### Crystals that contain lithium: band gap and effective electron mass

The band gap and effective electron mass shown here for 12 crystals that contain lithium come from r2SCAN calculations run in GPAW 26.7.0. Before these calculations, all structures were relaxed with PBE.

| crystal | band gap (eV) | electron mass (mₑ) |
|---|---|---|
| KLiTa2O6 (R3) | 3.14 | 0.676 |
| LiScAs2O7 (C2) | 4.17 | 0.594 |
| LiGeBO4 (I-4) | 5.18 | 0.584 |
| Li6Br3N (I4/m) | 2.76 | 0.360 |
| LiTa2AuO6 (R3) | 1.91 | 1.345 |
| LiAlO2 (P4_12_12) | 5.32 | 0.480 |
| LiGaAsI (R3m) | 1.06 | 0.089 |
| LiPN2 (I-42d) | 4.32 | 0.446 |
| Li2ZnSiGeO6 (P2) | 3.96 | 0.487 |
| LiGaO2 (P4_12_12) | 3.80 | 0.413 |
| Li4CdP2 (R-3m) | 0.92 | 0.536 |
| LiPbBO4 (I-4) | 1.66 | 0.626 |

The largest band gap in the table belongs to LiAlO2 (5.32 eV), the smallest to Li4CdP2 (0.92 eV). Effective electron mass shows no clear dependence on band gap here. The 8 crystals that contain oxygen have a mean band gap of 3.64 eV, the others one of 2.27 eV.